The following table holds calculated effective electron mass, electron affinity and ionisation energy for 9 sheets that contain selenium. VASP 6.6.1 was used with PBEsol for all of them.

| crystal | electron mass (mₑ) | electron affinity (eV) | ionisation energy (eV) |
|---|---|---|---|
| HgSbSe3 | 0.131 | 4.960 | 5.5 |
| Bi2Sb2Te3Se3 | 0.104 | 4.862 | 5.2 |
| BiSb3Te3Se3 | 0.099 | 4.812 | 5.1 |
| InCuP2Se6 | 0.162 | 4.456 | 5.0 |
| GaIn5Te2Se4 | 0.166 | 4.309 | 5.7 |
| HgSnSe2 | 0.344 | 4.217 | 5.5 |
| PdSe2 | 0.649 | 4.021 | 5.4 |
| Mo3Se2S4 | 0.505 | 3.965 | 5.7 |
| W3Se2S4 | 0.305 | 3.615 | 5.5 |

- The effective electron mass ranges from 0.099 mₑ for BiSb3Te3Se3 to 0.649 mₑ for PdSe2.
- Compare the effective electron mass with the electron affinity. Where the effective electron mass is larger, the electron affinity tends to be smaller.
- Compare HgSbSe3 with BiSb3Te3Se3. HgSbSe3 has an effective electron mass of 0.131 mₑ, BiSb3Te3Se3 one of 0.099 mₑ. Still, HgSbSe3 has a larger electron affinity, with 4.960 eV against 4.812 eV.
- Compare PdSe2 with W3Se2S4. The effective electron mass is 0.649 mₑ for PdSe2 and 0.305 mₑ for W3Se2S4. PdSe2 thus has the larger effective electron mass. Its electron affinity is nevertheless larger, with 4.021 eV versus 3.615 eV. This is another exception.
- Group the crystals by whether they contain antimony. There are 3 that do, with a mean effective electron mass of 0.111 mₑ. The others have a mean effective electron mass of 0.355 mₑ.